For 9 crystals of four elements, the band gap and effective hole mass were calculated with PBEsol using SIESTA, and the results are collected below. The geometries come from a prior relaxation with r2SCAN. The mean atomic mass is taken from the formulas. It is not an output of the calculations.

```
crystal	structure	band gap (eV)	hole mass (mₑ)	mean atomic mass (u)
Cd12TeSe2S9	P31m	0.54	0.283	80.13
Mg2Ge2Sb3P	C2	0.48	0.108	73.77
Mg2GaAgSe4	Pmn2_1	1.56	0.483	67.76
Hf2SiPbO8	Pm	1.27	2.027	60.02
YSc4In3N8	Pm	0.88	0.535	45.33
AlIn3B2N6	Cm	0.80	0.386	39.76
LaYAl2O6	R3	3.93	1.855	37.78
Sc2Al3InN6	Cm	1.67	0.731	30.81
YNbSi2O8	I-4m2	2.58	2.404	30.50
```

Across the table, a larger effective hole mass and a larger band gap generally occur together. Hf2SiPbO8 runs against this trend: its effective hole mass is larger than that of Sc2Al3InN6 (2.027 mₑ against 0.731 mₑ), yet its band gap is smaller (1.27 eV against 1.67 eV). Grouping the crystals by whether they contain oxygen gives a mean effective hole mass of 2.095 mₑ for the 3 that do and 0.421 mₑ for the others.